Point defects in crystals that contain lithium: maximum atomic spin moment and gap between filled and empty levels

The maximum atomic spin moment and gap between filled and empty levels shown here were obtained from PBE calculations in GPAW for 13 point defects in crystals that contain lithium. All crystals had first been relaxed with PBEsol, and these structures were then used for the calculations.

```
crystal    crystal structure                                                                       defect  max. spin moment of an atom (μB)  gap between filled and empty levels (eV)
LiAsF6                   R-3                                             F interstitial, cell of 33 atoms                               0.6                                      1.53
Li6MgCl8               Fm-3m                                                   Co-doped, cell of 30 atoms                               1.8                                      1.51
LiAlO2                  R-3m  F interstitial, −0.75% biaxial strain in the (0001) plane, cell of 29 atoms                               0.3                                      1.27
LiBrO4                     –                                            Se-doped, sheet, cell of 24 atoms                               0.1                                      0.20
LiTaO3                  Cmcm                                                                      8.33% F                               0.2                                      0.09
LiC                     Immm                                                   Al-doped, cell of 32 atoms                               0.1                                      0.09
LiBO2                 P2_1/c                                                  B vacancy, cell of 31 atoms                               0.6                                      0.08
LiHS                  Pmc2_1                                                                       25% Mn                               3.6                                      0.06
Li4AgF5                 C2/m                                   Li vacancy (5-fold site), cell of 29 atoms                               0.2                                      0.03
SrLiTiH6               F-43m                                                   Sn-doped, cell of 36 atoms                               0.8                                      0.00
Li3ClO                 Pm-3m                                                   Se-doped, cell of 40 atoms                               0.2                                      0.00
Li3N                  P6/mmm           Pt-doped, +1% biaxial strain in the (0001) plane, cell of 32 atoms                               0.4                                      0.00
Li2TaNbO6                 R3                                                   Re-doped, cell of 40 atoms                               1.3                                      0.00
```

Sorting the crystals by maximum atomic spin moment did not bring them into any recognisable order of gap between filled and empty levels.